### Table of crystals that contain tantalum with mean nearest-neighbour distance, bulk modulus and elastic constant C11

The following table holds mean nearest-neighbour distance, bulk modulus and elastic constant C11 of 10 crystals that contain tantalum, as computed with PET-MAD-S 1.6 in UPET 0.3.1. Mean atomic mass needs no calculation. The formula fixes it.

```
crystal	mean atomic mass (u)	mean nearest-neighbour distance (Å)	bulk modulus (GPa)	C11 (GPa)
TaNb2V3N6 (P-6)	50	1.967	302.59	543.73
K2TaVO6 (P4/mmm)	41	2.080	186.67	402.98
TaVC (P3m1)	81	2.087	222.52	423.96
TaNb3VN5 (R3m)	58	2.152	249.62	342.37
TaW2Mo2C5 (P3m1)	80	2.197	292.00	556.53
HfTa2C3 (P-3m1)	96	2.247	245.54	440.53
Hf2TaC3 (I4/mmm)	96	2.262	232.95	442.05
TaMo3As4 (P-6m2)	96	2.568	170.78	275.64
TaW7 (P-4m2)	183	2.612	232.11	446.89
TaAl5 (P-3m1)	53	2.806	113.93	176.19
```

The table shows the bulk modulus mostly following the elastic constant C11: higher elastic constant C11, higher bulk modulus. Not every pair follows the pattern. For TaW7 and TaNb3VN5, the elastic constants C11 are 446.89 GPa and 342.37 GPa, so TaW7 has the higher elastic constant C11, yet the bulk moduli are 232.11 GPa and 249.62 GPa, and the bulk modulus of TaW7 is the lower one. Among these crystals, 4 contain carbon. Their elastic constant C11 averages 465.77 GPa, while the rest average 364.63 GPa.